**Calculated densities of states near the Fermi level for crystals that contain molybdenum**

Below are densities of states near the Fermi level for 10 crystals that contain molybdenum. The values come from LDA calculations run in VASP. Geometries were taken from r2SCAN relaxations done before these calculations. The mean atomic mass is not a calculated result. It follows from the formula.

| crystal | structure | DOS within 0.2 eV of the Fermi level (states/eV per atom) | mean atomic mass (u) |
|---|---|---|---|
| Ti2MoSi6 | C222 | 0.3 | 40.02 |
| TiMoC2 | R-3m | 0.3 | 41.96 |
| MoP2 | Cmc2_1 | 0.2 | 52.63 |
| MoN | P6_3/mmc | 0.4 | 54.98 |
| Ru2Mo2CN3 | P3m1 | 0.8 | 56.01 |
| W2MoSi6 | C2/m | 0.1 | 70.24 |
| WMoN2 | R-3m | 0.8 | 76.95 |
| InMo | P4/nmm | 0.5 | 105.38 |
| IrRu5WMo | Amm2 | 0.9 | 122.17 |
| TaPt2Mo5 | P-4m2 | 1.1 | 131.36 |

Mostly, the density of states near the Fermi level is higher in crystals whose mean atomic mass is higher. Against the trend, W2MoSi6 has a higher mean atomic mass than Ti2MoSi6, 70.24 u against 40.02 u, and a density of states near the Fermi level that is lower, 0.1 states/eV per atom against 0.3 states/eV per atom.